## Table of maximum atomic spin moment and formation energy for crystals that contain oxygen

PBEsol calculations in the unnamed code supply the maximum atomic spin moment and formation energy for the 14 crystals that contain oxygen of this table.

| crystal | structure | max. spin moment of an atom (μB) | formation energy (eV/atom) |
|---|---|---|---|
| Hf2TiVO8 | C222 | 0.750 | -3.08 |
| ZrVO4 | Pc | 0.812 | -2.92 |
| BaHfV2O7 | Imma | 1.070 | -2.72 |
| Sr2TiFeO6 | P4/mmm | 2.509 | -2.67 |
| NbVO4 | Cmmm | 1.183 | -2.54 |
| NbV3O8 | C2/m | 1.024 | -2.50 |
| Y2MnCoO6 | P-6m2 | 3.006 | -2.45 |
| V3WO8 | C2/m | 1.104 | -2.34 |
| Fe4O3F5 | Cmcm | 3.489 | -1.64 |
| Li2FeCoO4 | R-3m | 0.869 | -1.59 |
| Fe4WTeO12 | Cmmm | 0.966 | -1.44 |
| CuGeO3 | R-3 | 0.628 | -1.18 |
| ZnCuO2 | P3m1 | 0.189 | -0.92 |
| Ba2Mn2Bi2O | P6_3/mmc | 3.505 | -0.83 |

Of the crystals listed, Ba2Mn2Bi2O has the largest maximum atomic spin moment, at 3.505 μB, and ZnCuO2 the smallest, at 0.189 μB. Across these crystals, the formation energy gives no clear guide to the maximum atomic spin moment. For BaHfV2O7 and Sr2TiFeO6, the formation energy is close, at -2.72 eV/atom and -2.67 eV/atom. The maximum atomic spin moment, at 1.070 μB and 2.509 μB, is not.